For 10 crystals of space group P3m1 that contain antimony, the elastic constant C33, mean nearest-neighbour distance and elastic constant C12 were calculated with MACE-MPA-0. The program used was MACE. The table below shows the results.

```
crystal       C33 (GPa)  mean nearest-neighbour distance (Å)  C12 (GPa)
AlGa5SbAs5       132.22                               2.4976      46.17
Al2SbP           131.59                               2.4595      50.95
Co2Au4Pd3Sb3     110.07                               2.6032      96.22
AlGa4InSb6        97.00                               2.6953      34.64
AlGa4In3Sb8       89.23                               2.7118      35.37
Ga3SbAs4          75.12                               2.5294      39.33
HfCdSb2           71.95                               2.8589      40.33
BaCd2SbP          70.22                               2.8914      32.55
AlB2Sb2P          64.26                               2.3032      20.95
CaAlCuSb2         54.07                               2.7451      38.87
```

The table shows a tendency for the elastic constant C12 to increase with the elastic constant C33. Some crystals do not fit this tendency. Compare AlGa4InSb6 and HfCdSb2. AlGa4InSb6 has the higher elastic constant C33, 97.00 GPa against 71.95 GPa. Its elastic constant C12, however, is lower: 34.64 GPa against 40.33 GPa. AlGa5SbAs5 has the highest elastic constant C33, 132.22 GPa. CaAlCuSb2 has the lowest, 54.07 GPa.